The 7 sheets that contain tungsten considered here were each calculated with PBE, using CP2K 2026.2, and their ionisation energy, band gap and electron affinity are collected in the table. Structural relaxation was carried out beforehand with a different method, rev-vdW-DF2.

```
crystal          form  ionisation energy (eV)  band gap (eV)  electron affinity (eV)
WTe2         2 layers                     3.9           1.06                     2.9
WMoTe4       2 layers                     4.6           0.98                     3.7
WSe2         4 layers                     4.8           1.19                     3.6
WS2          4 layers                     5.2           1.15                     4.0
WO2          2 layers                     6.3           1.22                     5.1
WBr2O2   single layer                     6.8           0.71                     6.1
WO2F2        2 layers                     8.8           2.03                     6.8
```

Of all entries, WO2F2 has the highest ionisation energy and WTe2 the lowest ionisation energy, at 8.8 eV and 3.9 eV respectively. Crystals with a higher ionisation energy tend to have a larger electron affinity as well, although the trend is not without exceptions. An exception is WSe2. Its ionisation energy (4.8 eV) is higher than that of WMoTe4 (4.6 eV), yet its electron affinity, 3.6 eV, is smaller than the 3.7 eV of WMoTe4. The mean ionisation energy is 7.3 eV for the 3 entries that contain oxygen and 4.6 eV for all other entries.